Here are electron affinity, ionisation energy and band gap for 10 films that contain oxygen. Every value was calculated with revPBE, using SIESTA 5.4.2. For the structures themselves, a prior relaxation with PBEsol was used.

| crystal | crystal structure | film | electron affinity (eV) | ionisation energy (eV) | band gap (eV) |
|---|---|---|---|---|---|
| HfTiO4(010) | P2_12_12 | 10.2 Å | 3.544 | 6.46 | 2.917 |
| SiGeO4(001) | P-42_1m | 5.6 Å | 5.006 | 7.83 | 2.827 |
| HfO2(100) | P4_2/nmc | 5.3 Å | 1.564 | 4.31 | 2.749 |
| Ga2O3(100) | C2/m | 17.9 Å | 4.532 | 6.86 | 2.323 |
| Li2TiO3(010) | C2/c | 8.6 Å | 4.027 | 6.20 | 2.175 |
| ZrTiO4(100) | C2/m | 15.2 Å | 3.592 | 5.52 | 1.928 |
| Mg2CdO3(100) | C2/m | 19.8 Å | 2.492 | 4.42 | 1.923 |
| SnO2(001) | rutile | 4.8 Å | 5.354 | 5.82 | 0.468 |
| TiWO4(100) | Imm2 | 4.0 Å | 3.667 | 4.11 | 0.442 |
| CaFeSO(11-20) | P6_3mc | 7.5 Å | 2.979 | 3.18 | 0.203 |

For CaFeSO(11-20) the band gap is 0.203 eV, the smallest in the set, whereas HfTiO4(010) reaches 2.917 eV, the largest. In general, a larger band gap comes with a higher ionisation energy in this table. Compare HfO2(100) with SnO2(001): HfO2(100) has the larger band gap, 2.749 eV against 0.468 eV, while its ionisation energy of 4.31 eV is lower than the 5.82 eV of SnO2(001).